The Debye temperature, mean nearest-neighbour distance and shear modulus of crystals with the antifluorite structure

The table lists the Debye temperature, mean nearest-neighbour distance and shear modulus of 8 crystals with the antifluorite structure, calculated with MACE-MPA-0 in MACE.

```
crystal  elastic Debye temperature (K)  mean nearest-neighbour distance (Å)  shear modulus (GPa)
Mg2Si                           481.46                                2.747                 32.7
Ga2Au                           150.76                                2.687                 13.7
Rh2Bi                           167.94                                2.683                 20.9
Rh2Sb                           280.69                                2.609                 48.4
Al2Ir                           305.81                                2.550                 44.1
Al2Cu                           471.97                                2.506                 52.1
Rh2As                           382.10                                2.474                 81.7
Rh2P                            454.38                                2.391                101.2
```

In most cases, the shear modulus is lower where the mean nearest-neighbour distance is larger. Mg2Si departs from this trend: its mean nearest-neighbour distance of 2.747 Å exceeds the 2.687 Å of Ga2Au, yet its shear modulus of 32.7 GPa is higher than the 13.7 GPa of Ga2Au. The mean nearest-neighbour distance spans from 2.391 Å for Rh2P to 2.747 Å for Mg2Si.